**Work function and density of states near the Fermi level for a set of films that contain palladium**

We calculated the work function and density of states near the Fermi level of 9 films that contain palladium. The method was PBEsol, and the program was VASP. The crystal structures were relaxed beforehand with PBE.

| crystal | crystal structure | film | work function (eV) | DOS within 0.2 eV of the Fermi level (states/eV per atom) |
|---|---|---|---|---|
| AuPdSn8(010) | C222 | 11.7 Å | 4.087 | 0.45 |
| CoPdSi2(100) | P2_1 | 9.3 Å | 4.683 | 0.45 |
| Pd2SiGe(010) | Pmn2_1 | 11.6 Å | 4.727 | 0.47 |
| Ni5Pd5Pt2Si5Ge3(100) | – | 8 Å, Pt at the surface | 4.933 | 0.54 |
| AuPdSn2(11-20) | P-3m1 | 8.5 Å | 4.503 | 0.54 |
| Ti2ZnPd(110) | P4mm | 9.0 Å | 4.404 | 0.81 |
| ZnPd3(0001) | P6_3/mmc | 4.5 Å | 5.046 | 1.05 |
| PdIr2(100) | I4/mmm | 6.9 Å | 4.939 | 1.82 |
| Pd2Pt(001) | I4/mmm | 17.8 Å | 5.178 | 2.09 |

As a rule, the density of states near the Fermi level is higher where the work function is larger. The rule does not always hold. Among the departures from this tendency is Pd2SiGe(010). Its work function of 4.727 eV exceeds the 4.404 eV of Ti2ZnPd(110), whereas its density of states near the Fermi level (0.47 states/eV per atom) is lower than the 0.81 states/eV per atom found for Ti2ZnPd(110). The density of states near the Fermi level averages 0.49 states/eV per atom over the 3 crystals that contain silicon. Over the other crystals it averages 1.13 states/eV per atom. Compare Ni5Pd5Pt2Si5Ge3(100) with PdIr2(100). Their work function is close, 4.933 eV and 4.939 eV. But the density of states near the Fermi level is 0.54 states/eV per atom for Ni5Pd5Pt2Si5Ge3(100) and 1.82 states/eV per atom for PdIr2(100).